Calculations with PET-OMat-S in UPET 0.3.1 give the bulk modulus, shear modulus, formation energy and density of 8 crystals that contain tungsten, collected in the table.

```
crystal,structure,bulk modulus (GPa),shear modulus (GPa),formation energy (eV/atom),density (g/cm³)
Ba2CuWSe6,I4/m,45.31,11.90,-0.845,6.22
Al10WMo,P321,142.63,100.87,-0.193,4.94
MnW,CsCl type,238.26,44.85,0.095,14.69
Hf2Ti3W3Si8,Pmm2,154.68,50.43,-0.292,8.44
LuW6Sn6,P6/mmm,152.12,67.54,0.211,12.78
WMo6C7,Cm,350.29,232.65,-0.207,9.60
Nb2NiWMo4,P4/nmm,213.89,75.09,0.081,10.63
TiWSe2,P-3m1,145.22,81.47,-0.278,9.58
```

In most cases, the formation energy is higher where the density is higher. Compared with Al10WMo, Hf2Ti3W3Si8 has a higher density, 8.44 g/cm³ against 4.94 g/cm³, and nevertheless a lower formation energy, −0.292 eV/atom against −0.193 eV/atom. At the extremes of density lie MnW, with 14.69 g/cm³, and Al10WMo, with 4.94 g/cm³.